## Table of volume per atom, formation energy and density for crystals that contain vanadium

Here are 13 crystals that contain vanadium. For each one we give the volume per atom, formation energy and density, calculated with PBEsol in GPAW 26.7.0.

```json
[
  {"crystal": "TaV", "structure": "Cmmm", "volume per atom (Å³)": 15.6, "formation energy (eV/atom)": 0.0876, "density (g/cm³)": 12.364},
  {"crystal": "V6Bi3Sb", "structure": "R3m", "volume per atom (Å³)": 18.1, "formation energy (eV/atom)": 0.0409, "density (g/cm³)": 9.660},
  {"crystal": "VCo2", "structure": "CdI2 type", "volume per atom (Å³)": 11.0, "formation energy (eV/atom)": 0.0388, "density (g/cm³)": 8.458},
  {"crystal": "Sc2V2CuIr", "structure": "P4/mmm", "volume per atom (Å³)": 15.6, "formation energy (eV/atom)": -0.1562, "density (g/cm³)": 7.933},
  {"crystal": "VAlMo", "structure": "I4mm", "volume per atom (Å³)": 14.6, "formation energy (eV/atom)": -0.2008, "density (g/cm³)": 6.613},
  {"crystal": "NbVGa6", "structure": "C2/m", "volume per atom (Å³)": 15.0, "formation energy (eV/atom)": -0.2998, "density (g/cm³)": 7.782},
  {"crystal": "TiVSiGe", "structure": "Pmmn", "volume per atom (Å³)": 14.2, "formation energy (eV/atom)": -0.4223, "density (g/cm³)": 5.845},
  {"crystal": "Ti2VSi", "structure": "P4/mmm", "volume per atom (Å³)": 14.3, "formation energy (eV/atom)": -0.4554, "density (g/cm³)": 5.086},
  {"crystal": "Zr6VTe2", "structure": "P-62m", "volume per atom (Å³)": 20.9, "formation energy (eV/atom)": -0.4980, "density (g/cm³)": 7.544},
  {"crystal": "Ti3VSi8", "structure": "Amm2", "volume per atom (Å³)": 13.7, "formation energy (eV/atom)": -0.5875, "density (g/cm³)": 4.242},
  {"crystal": "TiNbV2S8", "structure": "Cmm2", "volume per atom (Å³)": 18.1, "formation energy (eV/atom)": -0.9604, "density (g/cm³)": 3.808},
  {"crystal": "Hf2TiVN4", "structure": "Cmmm", "volume per atom (Å³)": 10.4, "formation energy (eV/atom)": -1.6529, "density (g/cm³)": 10.200},
  {"crystal": "NbVO5", "structure": "P2/m", "volume per atom (Å³)": 15.5, "formation energy (eV/atom)": -2.4214, "density (g/cm³)": 3.427}
]
```

In this table, the formation energy and the volume per atom show no clear relation.